Mean nearest-neighbour distance, shear modulus, density and elastic constant C11 in a set of crystals that contain hydrogen

We calculated the mean nearest-neighbour distance, shear modulus, density and elastic constant C11 of 7 crystals that contain hydrogen with PBE+D3(BJ), using VASP, and the results are collected in the table.

| crystal | structure | mean nearest-neighbour distance (Å) | shear modulus (GPa) | density (g/cm³) | C11 (GPa) |
|---|---|---|---|---|---|
| CsH | CsCl type | 3.282 | 10.0 | 4.087 | 44 |
| SrH2 | fluorite | 2.515 | 25.7 | 3.038 | 72 |
| Ca2H2BrCl | P4mm | 2.504 | 24.5 | 3.118 | 95 |
| CaMgHN | I4_1md | 2.198 | 59.0 | 2.537 | 184 |
| LuH2 | fluorite | 2.152 | 64.3 | 9.576 | 157 |
| Ga3P3H2 | R3m | 1.887 | 33.2 | 3.661 | 129 |
| CdH2O2 | P-3m1 | 1.247 | 23.8 | 4.853 | 110 |

The highest elastic constant C11 in the table belongs to CaMgHN, at 184 GPa, and the lowest to CsH, at 44 GPa. The shear modulus and the elastic constant C11 tend to move together. A higher shear modulus usually comes with a higher elastic constant C11, but not in every case. The tendency does not always hold. For SrH2 the shear modulus is 25.7 GPa, for CdH2O2 it is 23.8 GPa. The elastic constant C11 of SrH2 is 72 GPa, which is lower than the 110 GPa of CdH2O2.